**Computed values of maximum atomic spin moments for crystals of four elements**

The table below lists the maximum atomic spin moments of 6 crystals of four elements, as calculated with LDA in SIESTA. The geometries were taken from an earlier relaxation carried out with PBEsol. Unlike the other columns, the mean atomic mass is obtained from the formula alone and was not calculated.

```
crystal             mean atomic mass (u)  max. spin moment of an atom (μB)
BaTiCuH6 (F-43m)                      28                              0.82
Ca2FeSnO6 (P4/mmm)                    35                              2.76
Sr2FeSnO6 (P4/mmm)                    45                              2.83
Ba2FeSnO6 (P4/mmm)                    55                              2.97
FeSnPb2O6 (P4/mmm)                    68                              2.78
Fe2Ni2PdPt3 (Pmm2)                   115                              3.12
```

If the crystals are compared pairwise, the one with the higher mean atomic mass mostly also has the larger maximum atomic spin moment. Exceptions do occur. For FeSnPb2O6, a mean atomic mass of 68 u is found together with a maximum atomic spin moment of 2.78 μB, and for Sr2FeSnO6, a mean atomic mass of 45 u together with a maximum atomic spin moment of 2.83 μB. Thus FeSnPb2O6 has the higher mean atomic mass, but its maximum atomic spin moment is smaller. The largest maximum atomic spin moment in the table is found for Fe2Ni2PdPt3, at 3.12 μB, and the smallest maximum atomic spin moment for BaTiCuH6, at 0.82 μB. For Ca2FeSnO6 2.76 μB, Sr2FeSnO6 2.83 μB, Ba2FeSnO6 2.97 μB, the maximum atomic spin moment is seen to rise with each step down the group of the element that is varied.

It should be kept in mind that such calculations cannot establish whether every crystal listed can be made. Some are known only on paper.